Table of outward shift of the neighbours and density of states near the Fermi level for point defects in crystals that contain lanthanum

Here we look at 17 point defects in crystals that contain lanthanum. Their outward shift of the neighbours and density of states near the Fermi level were calculated in the unnamed plane-wave code with PBEsol, and the table below shows the results.

```
crystal     crystal structure                                                                               defect  mean outward shift of neighbours (Å)  DOS within 0.4 eV of the Fermi level (states/eV per atom)
LaInCu2               Heusler                                                         La vacancy, cell of 31 atoms                                −0.767                                                       0.52
LaYAl6                  P-6m2                                                         La vacancy, cell of 47 atoms                                −0.227                                                       0.40
LaPd5                  P6/mmm                                           Pd vacancy (8-fold site), cell of 35 atoms                                −0.095                                                       0.72
LaTbCo4                 F-43m                                                  Co-on-Tb antisite, cell of 24 atoms                                −0.072                                                       1.95
LaCuAuGe2               I-4m2                                                         Cu vacancy, cell of 24 atoms                                −0.029                                                       0.32
La5Sn3               P6_3/mcm                                          La vacancy (15-fold site), cell of 31 atoms                                −0.029                                                       1.06
LaIr3Ge2               P6/mmm                                                         La vacancy, cell of 35 atoms                                −0.019                                                       0.41
LaScSb                 I4/mmm                                                  Sb-on-Sc antisite, cell of 30 atoms                                −0.014                                                       1.17
La2ZnPd2Sn                 Pc                                                  Pd-on-Sn antisite, cell of 24 atoms                                −0.008                                                       0.67
La2BiTe              I4_1/amd                                                  Bi-on-Te antisite, cell of 32 atoms                                −0.001                                                       0.46
La2Al2I              P6_3/mmc                                                         La vacancy, cell of 39 atoms                                 0.010                                                       0.53
LaRu2As2               I4/mmm                                                         La vacancy, cell of 24 atoms                                 0.011                                                       0.47
Ca3La3Pb2                R-3m                                                  Ca-on-La antisite, cell of 32 atoms                                 0.015                                                       0.85
LaRhGe3                  Fmm2  Ge vacancy (5-fold site), +1.2% biaxial strain in the (110) plane, cell of 24 atoms                                 0.032                                                       0.36
La2InNi2               P4/mbm                                                         In vacancy, cell of 29 atoms                                 0.065                                                       0.72
LaSi                     Pnma                                                         Si vacancy, cell of 31 atoms                                 0.081                                                       0.88
LaIrSi3                  I4mm                                           Si vacancy (5-fold site), cell of 44 atoms                                 0.085                                                       0.32
```

If you compare the density of states near the Fermi level with the outward shift of the neighbours, you will not find a consistent pattern in this table. Averaged over the 3 crystals that contain germanium, the density of states near the Fermi level comes to 0.36 states/eV per atom, compared with 0.77 states/eV per atom for the rest of the table.